Computed effective electron masses for a set of crystals that contain sulfur

The following table holds the effective electron masses of 7 crystals that contain sulfur. The values come from calculations in CP2K 2026.2 with rev-vdW-DF2. Structural relaxation was done in advance, with PBE. The mean atomic mass is taken from the formula, not calculated.

```
crystal,structure,mean atomic mass (u),electron mass (mₑ)
Pb4Te2SeS,Pmm2,149.4,0.139
GePb3Te2SeS,Pmm2,132.6,0.142
TiAg2WS6,R3,64.0,0.597
Li3Bi2PS6,P-3m1,55.2,0.246
AgPS3,C2/m,47.0,1.382
NaPS3,C2/m,30.0,1.703
LiPS3,C2/m,26.8,1.792
```

The effective electron mass is largest for LiPS3, at 1.792 mₑ, and smallest for Pb4Te2SeS, at 0.139 mₑ. As a tendency, the crystals with the larger effective electron masses have the lower mean atomic masses. The tendency does not hold for TiAg2WS6 compared with Li3Bi2PS6. Although the effective electron mass of TiAg2WS6 is larger, at 0.597 mₑ against 0.246 mₑ, its mean atomic mass of 64.0 u is higher than the 55.2 u of Li3Bi2PS6.